For each of 9 crystals that contain iron, the shear modulus, maximum zone-centre phonon frequency without LO shift and volume per atom were calculated using EAM as implemented in LAMMPS 22 Jul 2025, and the results are collected in the following table.

```
crystal,structure,shear modulus (GPa),"max. phonon at Γ, no LO shift (cm⁻¹)",volume per atom (Å³)
FeCoNi,P2/m,56,308.03,11.21
Fe2CoNi3Pd2,C2/m,52,286.20,12.33
Fe2Co2Pd,R3m,49,281.21,12.27
Fe3Ni5Pt4,Pmmm,54,271.58,11.98
Fe3CoNiPd,Cm,43,268.17,12.13
Fe3NiPdPt,Amm2,49,259.90,12.40
FeW3,Fm-3m,126,227.67,14.88
FePd2Pt3,Pmmm,64,225.23,14.15
FePd6Pt,Cmcm,60,224.14,14.29
```

The maximum zone-centre phonon frequency without LO shift and the volume per atom are inversely correlated in this set: a higher maximum zone-centre phonon frequency without LO shift is mostly accompanied by a smaller volume per atom. The trend does not hold for Fe2CoNi3Pd2 and Fe3Ni5Pt4. The maximum zone-centre phonon frequency without LO shift is higher for Fe2CoNi3Pd2 (286.20 cm⁻¹) than for Fe3Ni5Pt4 (271.58 cm⁻¹), but the volume per atom of Fe2CoNi3Pd2, 12.33 Å³, is larger than the 11.98 Å³ of Fe3Ni5Pt4. Across the table, the volume per atom is largest for FeW3 (14.88 Å³) and smallest for FeCoNi (11.21 Å³). The 5 crystals that contain nickel have a mean volume per atom of 12.01 Å³, compared with 13.90 Å³ for the remainder.